Hydrogen interstitials in crystals that contain nitrogen and their calculated maximum gap near the Fermi level, defect formation energy and maximum shift of a host atom

We used VASP with PBEsol to calculate the maximum gap near the Fermi level, defect formation energy and maximum shift of a host atom of 11 hydrogen interstitials in crystals that contain nitrogen, and the table summarizes what came out.

| crystal | crystal structure | defect | max. gap near the Fermi level (eV) | defect formation energy (eV) | max. shift of a host atom (Å) |
|---|---|---|---|---|---|
| Si3Ge3N8 | P-6 | H interstitial, cell of 29 atoms | 3.23 | 2.363 | 0.162 |
| BeSiN2 | I-42d | H interstitial, cell of 33 atoms | 2.75 | 2.998 | 0.591 |
| Ga3AlN4 | P-43m | H interstitial, cell of 33 atoms | 2.27 | 2.910 | 0.180 |
| Mg4Si3SnN8 | P-4 | H interstitial, cell of 33 atoms | 2.12 | 2.376 | 0.386 |
| Al3InN4 | Cm | H interstitial, cell of 33 atoms | 2.07 | 2.194 | 0.832 |
| LiMgN | Pnma | H interstitial, cell of 25 atoms | 1.95 | 1.721 | 0.343 |
| ScInN2 | R-3m | H interstitial, −2% biaxial strain in the (0001) plane, cell of 29 atoms | 1.70 | 2.042 | 0.209 |
| Hf3N4 | Fd-3m | H interstitial, cell of 29 atoms | 0.76 | 0.741 | 0.200 |
| V3Ga3N8 | Pm | H interstitial, cell of 29 atoms | 0.73 | −0.608 | 0.530 |
| Ga3InN4 | P3m1 | H interstitial, cell of 33 atoms | 0.72 | 1.406 | 0.349 |
| Ca2ZnN2 | I4/mmm | H interstitial, cell of 26 atoms | 0.66 | 0.082 | 0.211 |

The defect formation energy and the maximum gap near the Fermi level broadly rise together: a higher defect formation energy usually comes with a larger maximum gap near the Fermi level. The H interstitial in Ga3AlN4 and the H interstitial in Si3Ge3N8 go against this tendency: with a defect formation energy of 2.910 eV, the H interstitial in Ga3AlN4 exceeds the H interstitial in Si3Ge3N8 (2.363 eV) in this respect, yet its maximum gap near the Fermi level, 2.27 eV, is smaller than that of the H interstitial in Si3Ge3N8, 3.23 eV. The H interstitial in Si3Ge3N8 and the H interstitial in Mg4Si3SnN8 differ little in defect formation energy, at 2.363 eV and 2.376 eV, but clearly in maximum gap near the Fermi level, at 3.23 eV and 2.12 eV. The defect formation energy is highest for the H interstitial in BeSiN2 (2.998 eV) and lowest for the H interstitial in V3Ga3N8 (−0.608 eV). The mean defect formation energy is 2.579 eV among the 3 crystals that contain silicon and 1.311 eV among those that do not.